**Calculated mean nearest-neighbour distance, Poisson's ratio and Young's modulus of crystals that contain nitrogen**

For this report I calculated the mean nearest-neighbour distance, Poisson's ratio and Young's modulus of 6 crystals that contain nitrogen with rVV10, using Quantum ESPRESSO 7.5, and the results are collected in the table. The mean atomic mass follows from the formula of each crystal and was not obtained from the calculations.

```
crystal  structure  mean nearest-neighbour distance (Å)  Poisson's ratio  Young's modulus (GPa)  mean atomic mass (u)
BN        P6_3/mmc                                 1.45            0.226                    222                    12
BN           P-6m2                                 1.45            0.221                    227                    12
InN      rock salt                                 2.37            0.247                    229                    64
BN             R3m                                 1.46            0.220                    230                    12
ScN      rock salt                                 2.26            0.190                    369                    29
BN        wurtzite                                 1.57            0.113                    836                    12
```

Of all the crystals in the table, InN has the highest Poisson's ratio (0.247) and BN (wurtzite) the lowest (0.113). The Poisson's ratio and the Young's modulus mostly move in opposite directions: when the Poisson's ratio is higher, the Young's modulus is usually lower. For InN and BN (P6_3/mmc), the relation is reversed. The Poisson's ratio of InN is higher (0.247 against 0.226), but its Young's modulus is higher (229 GPa against 222 GPa).